**Calculated density of states near the Fermi level and formation energy of crystals that contain molybdenum**

We computed the density of states near the Fermi level and formation energy of 10 crystals that contain molybdenum with PBEsol in the unnamed code. The values are listed below.

| crystal | DOS within 0.2 eV of the Fermi level (states/eV per atom) | formation energy (eV/atom) |
|---|---|---|
| TaIr2Mo5 (P-4m2) | 1.093 | -0.17 |
| NbNiWMo (F-43m) | 1.211 | 0.11 |
| RhMo3 (P-6m2) | 0.993 | 0.15 |
| TiNbAl5Mo (P4/mmm) | 0.587 | -0.28 |
| Ti2VMo2N5 (R3m) | 0.528 | -1.14 |
| WMoN2 (Pmc2_1) | 0.410 | -0.51 |
| ZrNbMo2 (P2/m) | 1.069 | 0.03 |
| NbRuMo2 (F-43m) | 0.973 | -0.02 |
| Ta6Mo (C2/m) | 1.089 | -0.06 |
| TiNi4Mo (C2/m) | 0.681 | -0.27 |

Of all entries, RhMo3 shows the highest formation energy, at 0.15 eV/atom, while Ti2VMo2N5 shows the lowest formation energy, at -1.14 eV/atom. In most cases, a higher density of states near the Fermi level goes together with a higher formation energy.

The trend does not hold for TaIr2Mo5 and RhMo3. Although TaIr2Mo5 has the higher density of states near the Fermi level of the two (1.093 states/eV per atom against 0.993 states/eV per atom), its formation energy is lower than that of RhMo3 (-0.17 eV/atom against 0.15 eV/atom). For the 3 crystals that contain titanium, the mean formation energy comes to -0.56 eV/atom. The other crystals give a mean of -0.07 eV/atom. Whether all of these crystals can be made is not something these calculations show, and some exist only on paper.